Outward shift of the neighbours, maximum shift of a host atom and maximum gap near the Fermi level of point defects in crystals that contain aluminium

Below are 10 point defects in crystals that contain aluminium with their outward shift of the neighbours, maximum shift of a host atom and maximum gap near the Fermi level, calculated with PBE using VASP 6.6.1.

| crystal | crystal structure | defect | mean outward shift of neighbours (Å) | max. shift of a host atom (Å) | max. gap near the Fermi level (eV) |
|---|---|---|---|---|---|
| Al8As5P3 | Cm | As-on-P antisite (site 2 of 3), cell of 32 atoms | 0.06 | 0.071 | 1.39 |
| LiAlO2 | R-3m | Al-on-Li antisite, cell of 64 atoms | 0.11 | 0.134 | 4.75 |
| Al3As2P | I-4m2 | As-on-Al antisite (next to 4 As), cell of 30 atoms | 0.14 | 0.141 | 0.83 |
| ScAl2Ga3N6 | P31m | Sc-on-Al antisite, cell of 36 atoms | 0.15 | 0.161 | 2.68 |
| Al4GaSb2As3 | R3m | As-on-Al antisite (site 2 of 4), cell of 30 atoms | 0.13 | 0.161 | 0.61 |
| AlGaIn2O6 | P-6m2 | O vacancy (next to 1 Ga and 3 In), cell of 29 atoms | -0.02 | 0.193 | 0.53 |
| ZnAl2O4 | spinel | Al vacancy, cell of 27 atoms | 0.20 | 0.214 | 3.25 |
| AlBN2 | Cm | B vacancy (site 1 of 2), cell of 31 atoms | 0.22 | 0.309 | 1.47 |
| LaYAlGaO6 | R3 | Ga vacancy, cell of 39 atoms | 0.12 | 0.318 | 4.57 |
| YAl3O6 | C2/m | O vacancy (next to 4 Al), cell of 29 atoms | -0.01 | 0.400 | 3.05 |

The maximum gap near the Fermi level does not follow the outward shift of the neighbours in any clear way. The largest outward shift of the neighbours belongs to the B vacancy in AlBN2 (0.22 Å), the smallest outward shift of the neighbours to the O vacancy in AlGaIn2O6 (-0.02 Å).